This table collects outward shift of the neighbours and maximum shift of a host atom for 10 point defects in crystals that contain aluminium, all obtained from PBE calculations in Quantum ESPRESSO 7.5.

| crystal | crystal structure | defect | mean outward shift of neighbours (Å) | max. shift of a host atom (Å) |
|---|---|---|---|---|
| Al5GaN6 | Cm | N vacancy (site 6 of 6), cell of 35 atoms | 0.0 | 0.10 |
| AlP | zinc blende | Al vacancy, cell of 53 atoms | 0.0 | 0.03 |
| YAl2N3 | P-3m1 | Y-on-Al antisite, cell of 24 atoms | 0.1 | 0.16 |
| YAl3O6 | C2/m | O vacancy (next to 3 Al), cell of 29 atoms | −0.1 | 0.54 |
| AlGaCu2O4 | P2/m | Ga vacancy, cell of 31 atoms | 0.2 | 0.21 |
| ZrAl3 | I4/mmm | Al vacancy (site 2 of 2), cell of 35 atoms | 0.0 | 0.04 |
| SrAl4 | I4/mmm | Sr vacancy, cell of 24 atoms | 0.0 | 0.06 |
| Al2AsP | R3m | Al-on-As antisite, +1.2% biaxial strain in the (0001) plane, cell of 28 atoms | 0.1 | 0.11 |
| InAlN2 | P3m1 | In vacancy (site 1 of 3), cell of 35 atoms | 0.1 | 0.12 |
| Al2PN | R3m | N-on-P antisite, cell of 28 atoms | −0.3 | 0.33 |

The extremes of maximum shift of a host atom are 0.54 Å for the O vacancy in YAl3O6 and 0.03 Å for the Al vacancy in AlP. In this table, the outward shift of the neighbours and the maximum shift of a host atom show no clear relation.